The outward shift of the neighbours, defect formation energy and maximum shift of a host atom of point defects in crystals that contain oxygen, as calculated

For 12 point defects in crystals that contain oxygen, I calculated the outward shift of the neighbours, defect formation energy and maximum shift of a host atom with MACE-MPA-0+D3(BJ) in MACE, and the results are in the table below.

```
crystal    crystal structure                                                                                      defect  mean outward shift of neighbours (Å)  defect formation energy (eV)  max. shift of a host atom (Å)
Y2SiGeO7                  Cm                                                   O vacancy (site 4 of 5), cell of 32 atoms                                  −0.3                         4.427                          0.330
Cu2O                   Pn-3m                                                                Cu vacancy, cell of 23 atoms                                  −0.3                        −0.496                          0.291
ZnO                 P4_2/mnm                          O vacancy, +3% biaxial strain in the (001) plane, cell of 31 atoms                                  −0.2                         4.327                          0.307
Na2SeO4                 Fddd                                                                 O vacancy, cell of 27 atoms                                  −0.2                         1.600                          0.315
MgZn3O4                 Pmm2  O vacancy (next to 1 Mg and 3 Zn), −1% biaxial strain in the (001) plane, cell of 31 atoms                                  −0.2                         4.739                          0.319
TaInO4                  P2/c                                         O vacancy (next to 1 In and 2 Ta), cell of 23 atoms                                  −0.1                         5.038                          0.751
LaYAl2O6                 R32                                                          Y-on-La antisite, cell of 40 atoms                                  −0.1                         0.226                          0.101
ZrHf2TiO8                 Pm                                           Zr-on-Hf antisite (site 2 of 2), cell of 24 atoms                                   0.0                         0.564                          0.025
ZrSO                  P4/nmm                                                                Zr vacancy, cell of 47 atoms                                   0.1                         6.189                          0.148
Al2O3                    R-3                                                  Al vacancy (site 1 of 3), cell of 69 atoms                                   0.2                         2.892                          0.165
Zr3HfO8                P-42m                                                  Zr vacancy (site 1 of 2), cell of 23 atoms                                   0.3                        15.961                          0.532
ZrTi3O8                 Pmm2                                                                Zr vacancy, cell of 47 atoms                                   0.3                        13.190                          1.028
```

The Zr vacancy in ZrTi3O8 has the largest maximum shift of a host atom in the table, at 1.028 Å, and the Zr-on-Hf antisite in ZrHf2TiO8 the smallest, at 0.025 Å. Broadly speaking, a crystal with a larger maximum shift of a host atom also has a higher defect formation energy, but the pattern is not strict. The O vacancy in Na2SeO4 and the Zr vacancy in ZrSO go the other way. The maximum shift of a host atom is 0.315 Å for the O vacancy in Na2SeO4 and 0.148 Å for the Zr vacancy in ZrSO, so larger for the O vacancy in Na2SeO4, but the defect formation energy of the O vacancy in Na2SeO4 is lower, 1.600 eV against 6.189 eV. The defects are neutral, and their energies are for atoms exchanged with the pure elements.